We consider 11 crystals of space group P-4m2. For each of them, elastic constant C33 and shear modulus were calculated with PET-OMAD-S, using UPET 0.3.1.

| crystal | C33 (GPa) | shear modulus (GPa) |
|---|---|---|
| GaIn5Bi6 | 44.65 | 13.2 |
| In6BiSb5 | 60.70 | 21.4 |
| Ga6BiSb5 | 68.15 | 24.2 |
| GaAlAs2 | 97.81 | 36.6 |
| Ga4AsP3 | 113.46 | 43.3 |
| GaAlP2 | 120.15 | 43.7 |
| Zr2Al3Ga3 | 145.92 | 51.6 |
| Si3C | 245.99 | 74.7 |
| Al2Ga3InN6 | 241.60 | 88.4 |
| GaAlN2 | 268.98 | 106.7 |
| AlBN2 | 496.43 | 166.5 |

- There is a general trend between the shear modulus and the elastic constant C33. It is not strict, but a higher shear modulus mostly means a higher elastic constant C33.
- An example against the trend is Al2Ga3InN6 compared with Si3C. With 88.4 GPa against 74.7 GPa, Al2Ga3InN6 has the higher shear modulus. Its elastic constant C33, however, is lower: 241.60 GPa against 245.99 GPa.
- The highest shear modulus in the table belongs to AlBN2, at 166.5 GPa. The lowest belongs to GaIn5Bi6, at 13.2 GPa.
- Some crystals here contain nitrogen, namely 3 of them. Their shear modulus averages 120.5 GPa. The rest average 38.6 GPa.
- Look at GaAlN2 106.7 GPa, GaAlP2 43.7 GPa, GaAlAs2 36.6 GPa. The crystals differ only in one element, which descends its group. The shear modulus decreases throughout.